The table below gives calculated mean nearest-neighbour distance, maximum atomic spin moment and formation energy for 6 crystals of space group I4_1/a, obtained with r2SCAN as implemented in VASP.

| crystal | mean nearest-neighbour distance (Å) | max. spin moment of an atom (μB) | formation energy (eV/atom) |
|---|---|---|---|
| MgNi2O4 | 1.889 | 0.9 | -1.65 |
| CaNi2O4 | 1.905 | 0.8 | -1.66 |
| Mn2ZnO4 | 1.938 | 3.7 | -2.00 |
| MgMn2O4 | 1.939 | 3.7 | -2.38 |
| CaMn2O4 | 1.944 | 3.7 | -2.46 |
| Mn2CdO4 | 1.962 | 3.7 | -1.89 |

- In most cases, the entries with a larger mean nearest-neighbour distance are also those with a larger maximum atomic spin moment.
- One counter-example is CaNi2O4, whose mean nearest-neighbour distance of 1.905 Å is larger than the 1.889 Å of MgNi2O4. Even so, its maximum atomic spin moment is smaller, at 0.8 μB compared with 0.9 μB.
- The values of mean nearest-neighbour distance span from 1.889 Å (MgNi2O4) up to 1.962 Å (Mn2CdO4).